## Band gaps for a set of crystals that contain gallium

For 13 crystals that contain gallium, the band gaps were calculated with HSE03, using the unnamed code, and are collected in the table below. These calculations use structures that had already been relaxed with PBEsol. Note on the mass column: these values follow from the formulas and are not calculated results.

| crystal | structure | band gap (eV) | mean atomic mass (u) |
|---|---|---|---|
| AlGa2AsP2 | Imm2 | 2.0 | 50.5 |
| GaInAs2 | R3m | 0.3 | 83.6 |
| GaP | zinc blende | 2.1 | 50.3 |
| Ga2SbP | R3m | 0.0 | 73.0 |
| Ga2AsP | R3m | 1.7 | 61.3 |
| Na2GaCoO4 | C2/m | 4.0 | 29.8 |
| GaCo3Ge2 | P6/mmm | 0.0 | 65.3 |
| AlGaO3 | R3c | 5.5 | 28.9 |
| ScAlGaN3 | P3m1 | 3.5 | 30.6 |
| ScAl2GaO6 | Cm | 5.4 | 26.5 |
| GaP | wurtzite | 2.0 | 50.3 |
| AlGa5BiAs5 | P3m1 | 0.0 | 79.9 |
| Sc3GaN4 | C2/m | 1.4 | 32.6 |

If we take only the 3 crystals that contain oxygen, the mean band gap is 5.0 eV. The crystals outside this group give a mean of 1.3 eV. Crystals with a larger band gap tend to have a lower mean atomic mass, though not without exception. The trend does not hold for AlGa2AsP2 and Sc3GaN4. Although AlGa2AsP2 has the larger band gap, 2.0 eV compared with 1.4 eV, its mean atomic mass of 50.5 u is higher than that of Sc3GaN4, 32.6 u. Whether every crystal here can be made is not something these calculations answer, and some exist only on paper.